### Calculated band gap, effective hole mass and lattice parameter a of crystals of space group P-4m2

We report calculated band gap, effective hole mass and lattice parameter a for 12 crystals of space group P-4m2. Calculations used r2SCAN+rVV10 in VASP 6.6.1.

\begin{tabular}{lrrr}
\hline
crystal & band gap (eV) & hole mass (mₑ) & a (Å) \\
\hline
B2PN & 0.655 & 0.3 & 2.90 \\
GeSiC2 & 1.759 & 0.4 & 3.15 \\
Si3Ge & 0.506 & 0.2 & 3.88 \\
GaInAsP & 0.896 & 0.1 & 4.06 \\
CdCl2 & 3.344 & 1.0 & 4.10 \\
CdHgBr4 & 2.083 & 0.8 & 4.17 \\
Cd2SeS & 1.188 & 0.3 & 4.24 \\
Mg2TeS & 2.130 & 0.6 & 4.29 \\
Zr3HfS8 & 1.167 & 0.4 & 4.39 \\
Cd2TeS & 0.900 & 0.2 & 4.40 \\
CdHgI4 & 1.858 & 0.6 & 4.40 \\
LiAlI4 & 0.395 & 0.5 & 4.42 \\
\hline
\end{tabular}

The effective hole mass ranges from 0.1 mₑ for GaInAsP to 1.0 mₑ for CdCl2. A larger band gap is mostly accompanied by a larger effective hole mass. For Cd2TeS and LiAlI4 the trend does not hold: Cd2TeS has the larger band gap (0.900 eV, 0.395 eV for LiAlI4), and its effective hole mass of 0.2 mₑ is smaller than the 0.5 mₑ of LiAlI4.